**Elastic constant C33, elastic constant C13 and elastic constant C44 across crystals that contain carbon**

Here we have 19 crystals that contain carbon, and for each one the table lists the elastic constant C33, elastic constant C13 and elastic constant C44, which we calculated with MACE-MPA-0 in MACE 0.3.16.

| crystal | structure | C33 (GPa) | C13 (GPa) | C44 (GPa) |
|---|---|---|---|---|
| Ca3HfAs2C | P-6m2 | 60.19 | 49.3 | 21.3 |
| ZnHgC2O6 | R-3 | 118.66 | 67.6 | 14.7 |
| Zr4ZnPbC2 | P-6m2 | 149.12 | 58.4 | 49.7 |
| Zr5As3C2 | R-3m | 201.75 | 114.4 | 114.9 |
| NbVPC | R3m | 243.03 | 137.1 | 61.8 |
| NbSiC2 | R3m | 254.89 | 112.5 | 62.4 |
| Ti5AlRuC3 | R3m | 272.49 | 95.2 | 62.0 |
| WGeC2 | R3m | 309.70 | 150.6 | 61.0 |
| Al2Os6C | P4/mmm | 315.57 | 259.1 | 84.6 |
| LuNbC2 | R-3m | 334.56 | 146.1 | 149.2 |
| SiPbC2 | P3m1 | 339.85 | 132.0 | 34.9 |
| HfMoCN | P-6 | 444.77 | 154.6 | 69.2 |
| ZrMoCN | P3m1 | 505.72 | 169.3 | 82.4 |
| Hf3TiCN3 | I4mm | 536.30 | 147.6 | 163.3 |
| TaVCN | P3m1 | 542.48 | 159.1 | 50.6 |
| ZrHf2TiC2N2 | P4/mmm | 548.61 | 125.7 | 170.1 |
| ZrHfCN | P4/mmm | 564.92 | 126.3 | 165.4 |
| CrMoCN | P3m1 | 594.42 | 258.9 | 148.9 |
| TaNb2CN2 | P3m1 | 653.58 | 201.6 | 81.5 |

There's a tendency here. Where the elastic constant C13 is higher, the elastic constant C33 is usually higher as well. Against the trend, Al2Os6C has a higher elastic constant C13 than ZrHfCN, 259.1 GPa against 126.3 GPa, and an elastic constant C33 that is lower, 315.57 GPa against 564.92 GPa.